Calculated density and lattice parameter a for crystals of space group P3m1

For 7 crystals of space group P3m1, I calculated density and lattice parameter a with MS0 in VASP, and the table collects them. Keep in mind that the mean atomic mass is simply worked out from the formula.

| crystal | density (g/cm³) | mean atomic mass (u) | a (Å) |
|---|---|---|---|
| Zn2Hg2TeS3 | 6.3 | 94.47 | 4.089 |
| Zn2Cd2TeS3 | 4.9 | 72.42 | 4.081 |
| Mg2Zn2TeS3 | 3.6 | 50.39 | 4.041 |
| InB2SbP2 | 4.8 | 53.36 | 3.686 |
| AlB2SbP2 | 3.8 | 38.72 | 3.603 |
| GaB2SbP2 | 4.6 | 45.84 | 3.593 |
| GeSiC2 | 4.7 | 31.18 | 3.147 |

The largest lattice parameter a in the table belongs to Zn2Hg2TeS3 at 4.089 Å, and the smallest to GeSiC2 at 3.147 Å. Crystals with a higher mean atomic mass mostly have a larger lattice parameter a as well, though not in every case. Compare InB2SbP2 with Mg2Zn2TeS3: InB2SbP2 has the higher mean atomic mass, 53.36 u against 50.39 u, while its lattice parameter a of 3.686 Å is smaller than the 4.041 Å of Mg2Zn2TeS3. In the series AlB2SbP2 3.603 Å, GaB2SbP2 3.593 Å, InB2SbP2 3.686 Å, the lattice parameter a neither rises nor falls steadily down the group. Whether every crystal here can be made is not something these calculations show. Some are known only on paper.